# The minimum optical phonon frequency and maximum zone-centre phonon frequency without LO shift of crystals of space group I4mm, as calculated

Below, the minimum optical phonon frequency and maximum zone-centre phonon frequency without LO shift are listed for 7 crystals of space group I4mm. These values were obtained from calculations with MACE-MPA-0+D3(BJ) in MACE 0.3.16. The mean atomic mass is not a result of the calculations but follows directly from the formula.

```json
[
  {"crystal": "Na2TlAgO2", "min. optical phonon at Γ (cm⁻¹)": 28, "mean atomic mass (u)": 65, "max. phonon at Γ, no LO shift (cm⁻¹)": 496.3},
  {"crystal": "ZnSn3O4", "min. optical phonon at Γ (cm⁻¹)": 77, "mean atomic mass (u)": 61, "max. phonon at Γ, no LO shift (cm⁻¹)": 538.9},
  {"crystal": "Y2Sc2InN5", "min. optical phonon at Γ (cm⁻¹)": 95, "mean atomic mass (u)": 45, "max. phonon at Γ, no LO shift (cm⁻¹)": 626.7},
  {"crystal": "SrYGaO4", "min. optical phonon at Γ (cm⁻¹)": -71, "mean atomic mass (u)": 44, "max. phonon at Γ, no LO shift (cm⁻¹)": 694.6},
  {"crystal": "YMgGaO4", "min. optical phonon at Γ (cm⁻¹)": -194, "mean atomic mass (u)": 35, "max. phonon at Γ, no LO shift (cm⁻¹)": 758.0},
  {"crystal": "HfSnPb2O6", "min. optical phonon at Γ (cm⁻¹)": -97, "mean atomic mass (u)": 81, "max. phonon at Γ, no LO shift (cm⁻¹)": 762.7},
  {"crystal": "ZrHfPb2O6", "min. optical phonon at Γ (cm⁻¹)": -87, "mean atomic mass (u)": 78, "max. phonon at Γ, no LO shift (cm⁻¹)": 788.8}
]
```

The maximum zone-centre phonon frequency without LO shift ranges from 496.3 cm⁻¹ for Na2TlAgO2 to 788.8 cm⁻¹ for ZrHfPb2O6. The minimum optical phonon frequency and the maximum zone-centre phonon frequency without LO shift broadly run in opposite directions: the crystals with a higher minimum optical phonon frequency mostly have a lower maximum zone-centre phonon frequency without LO shift. Against this tendency, Y2Sc2InN5 has a higher minimum optical phonon frequency than Na2TlAgO2 (95 cm⁻¹ against 28 cm⁻¹) and still a higher maximum zone-centre phonon frequency without LO shift (626.7 cm⁻¹ against 496.3 cm⁻¹).

In the phonon table, imaginary frequencies have been written as negative values. When one of these is found, the structure cannot be regarded as stable in its present form.